# Data on crystals that contain nickel: density and mean nearest-neighbour distance

The density and mean nearest-neighbour distance of the 10 crystals that contain nickel in the following table are calculated values, obtained with MACE-MPA-0 as implemented in MACE. Unlike the other columns, the mean atomic mass is derived from the formula rather than calculated.

| crystal | structure | mean atomic mass (u) | density (g/cm³) | mean nearest-neighbour distance (Å) |
|---|---|---|---|---|
| TaAlNi2 | Heusler | 81.3 | 10.1 | 2.59 |
| FeCo2Ni2 | I4/mmm | 58.2 | 8.7 | 2.47 |
| Ni7Si2Sn2 | P3m1 | 64.0 | 8.0 | 2.36 |
| MnFe3CoNi3 | Pmm2 | 57.2 | 8.2 | 2.44 |
| CaNiPCl | I-4m2 | 41.3 | 3.2 | 2.53 |
| NiRuSiGe | Pm | 65.1 | 7.9 | 2.39 |
| CoNiB2 | C2/m | 34.8 | 7.3 | 1.96 |
| Al3NiPtRh | P4mm | 72.9 | 9.1 | 2.56 |
| Fe2Ni3 | C2/m | 57.6 | 8.4 | 2.48 |
| NiCu | Pmma | 61.1 | 8.9 | 2.50 |

In general, a higher density goes along with a higher mean atomic mass in this set. The tendency does not hold for every pair. FeCo2Ni2 has the higher density (8.7 g/cm³ against 7.9 g/cm³ for NiRuSiGe), yet its mean atomic mass of 58.2 u is lower than that of NiRuSiGe, at 65.1 u. With a volume per atom of 13.69 Å³, against 11.11 Å³ for FeCo2Ni2, NiRuSiGe ends up less dense even though its atoms are heavier. Density equals mean atomic mass divided by volume per atom, and here the volume wins. A further exception concerns Fe2Ni3 and Ni7Si2Sn2: Fe2Ni3 has the higher density of the two, 8.4 g/cm³ against 8.0 g/cm³, yet its mean atomic mass is lower than that of Ni7Si2Sn2, with 57.6 u compared with 64.0 u. The lower density of Ni7Si2Sn2 compared with Fe2Ni3, despite its heavier atoms, follows from the space those atoms occupy: the volume per atom is 13.28 Å³ for Ni7Si2Sn2 and 11.34 Å³ for Fe2Ni3. Since density is mean atomic mass over volume per atom, the extra room outweighs the extra mass. At one end of the range stands TaAlNi2, whose density of 10.1 g/cm³ is the highest in the table, and at the other end CaNiPCl, with 3.2 g/cm³.